# Crystals that contain nitrogen: calculated mean nearest-neighbour distance, shear modulus, density and bulk modulus

This memo covers 10 crystals that contain nitrogen. Their mean nearest-neighbour distance, shear modulus, density and bulk modulus come from PET-MAD-S 1.6 calculations run in UPET 0.3.1 and are given in the table that follows.

```
crystal     structure  mean nearest-neighbour distance (Å)  shear modulus (GPa)  density (g/cm³)  bulk modulus (GPa)
HfMo2N3          C2/m                               2.1840                  168           10.690               275.1
TiTa2Nb3N6         Cm                               2.1553                  119           10.100               262.7
Hf3Ti2NbN6       Amm2                               2.1620                  129           10.224               232.2
ZrNbN2          Fd-3m                               2.2528                  102            7.671               230.0
ZrHfTiN3         P2/m                               2.2090                  139            8.940               224.1
Y2ScAl3N6        C2/m                               2.1340                  115            4.934               191.1
Si5SnN8            Pm                               1.7487                   95            3.897               190.2
Ga3SbN4            Pm                               1.9516                   51            6.231               123.6
InTlN2           P3m1                               2.1899                   44            8.717               117.4
Ba2ZnAsN       P2_1/m                               2.3500                   26            5.480                46.4
```

The table shows a positive tendency between density and bulk modulus. A higher density mostly comes with a higher bulk modulus. InTlN2 and Y2ScAl3N6 go against this tendency. The density of InTlN2 (8.717 g/cm³) is higher than that of Y2ScAl3N6 (4.934 g/cm³), yet its bulk modulus (117.4 GPa) is lower than the bulk modulus of Y2ScAl3N6 (191.1 GPa). The highest density in the table belongs to HfMo2N3, and the lowest density belongs to Si5SnN8. The calculations cover structures regardless of whether they can be made. Some of these crystals exist only on paper.